### Notes on films with (001) faces: band gap and ionisation energy

We look at 11 films with (001) faces in this table. The band gap and ionisation energy were calculated with r2SCAN, using GPAW.

```
crystal,crystal structure,film,band gap (eV),ionisation energy (eV)
RbCl(001),rock salt,16.7 Å,5.48,6.31
MgSe(001),rock salt,5.4 Å,3.11,5.82
TiGeO4(001),P2_1/c,4.9 Å,2.84,7.36
BaS(001),rock salt,19.3 Å,2.41,4.38
Si3Sn(001),Cmcm,"4.0 Å, H-capped",2.30,5.19
Ge(001),diamond,"5.7 Å, H-capped",2.28,5.28
CsI3(001),Pnma,10.1 Å,2.13,6.19
SiGe2(001),C2/c,"12.9 Å, H-capped",1.12,4.64
Hf2N2O(001),C2/c,4.8 Å,0.75,2.63
Si(001),Ia-3,"10.0 Å, H-capped",0.64,4.42
InAlN2(001),–,"8 Å, In at the surface",0.33,1.79
```

In most cases a higher ionisation energy goes with a larger band gap. Take CsI3(001) and BaS(001). The ionisation energy of CsI3(001) is higher, 6.19 eV against 4.38 eV. But its band gap is smaller, 2.13 eV against 2.41 eV. The largest band gap belongs to RbCl(001) (5.48 eV). The smallest band gap belongs to InAlN2(001) (0.33 eV).